Calculated change in volume per atom, distance to the site's neighbours and maximum gap near the Fermi level for 6 point defects in crystals that contain phosphorus are given in the table. The calculations used GAM as implemented in VASP.

| crystal | crystal structure | defect | change in volume (%) | mean distance to neighbours (Å) | max. gap near the Fermi level (eV) |
|---|---|---|---|---|---|
| ZnCdSi2P4 | I-4 | Hg-doped, cell of 40 atoms | −0.02 | 2.56 | 1.92 |
| ZnP2 | Pna2_1 | As-doped, cell of 24 atoms | 1.31 | 2.40 | 1.67 |
| Al4In4AsP7 | P2 | S-doped, cell of 32 atoms | 0.79 | 2.58 | 1.59 |
| ZnSnP2 | I-42d | Ti-doped, cell of 40 atoms | −0.82 | 2.40 | 1.02 |
| CdSnP2 | I-42d | Ge-doped, cell of 40 atoms | −1.21 | 2.37 | 0.77 |
| BP | wurtzite | Cl-doped, cell of 72 atoms | 1.13 | 2.26 | 0.39 |

The maximum gap near the Fermi level ranges from 0.39 eV for Cl-doped BP to 1.92 eV for Hg-doped ZnCdSi2P4. There is a general tendency for the distance to the site's neighbours to be larger in crystals whose maximum gap near the Fermi level is larger, with some departures. One departure from the trend: Hg-doped ZnCdSi2P4 has a larger maximum gap near the Fermi level than S-doped Al4In4AsP7 (1.92 eV versus 1.59 eV), while its distance to the site's neighbours is smaller (2.56 Å versus 2.58 Å). Averaged over the 3 crystals that contain zinc, the maximum gap near the Fermi level is 1.54 eV. For the rest of the table the mean is 0.92 eV.